**Computed band gaps for crystals of space group C2/m**

The table below lists the band gaps of 13 crystals of space group C2/m, calculated with HSEsol in the unnamed code. Structural relaxation had been carried out beforehand with r2SCAN, and the resulting structures were used without further change. Whereas the other quantities were calculated, the mean atomic mass is fixed by the chemical formula.

| crystal | band gap (eV) | mean atomic mass (u) |
|---|---|---|
| Ti2AlN3 | 0.000 | 27.46 |
| Ta6C5 | 0.000 | 104.16 |
| ZrHfTi2N4 | 0.000 | 52.68 |
| Ti6C5 | 0.000 | 31.57 |
| GaInAu2O4 | 0.889 | 80.31 |
| Si2Ge | 0.952 | 42.93 |
| YAlN2 | 1.397 | 35.98 |
| ScCN | 1.593 | 23.66 |
| GaInAg2O4 | 1.679 | 58.03 |
| GaInCu2O4 | 1.850 | 46.95 |
| MgZn4O5 | 3.148 | 36.58 |
| MgZnO2 | 3.993 | 30.42 |
| ZrHfSi2O8 | 4.260 | 37.82 |

No clear connection between the band gap and the mean atomic mass can be discerned in these data. Replacing one element by the next member of its group, as in GaInCu2O4 1.850 eV, GaInAg2O4 1.679 eV, GaInAu2O4 0.889 eV, lowers the band gap at each step.

Calculations of this kind do not establish whether all of these crystals can be synthesised, and some of them exist only on paper.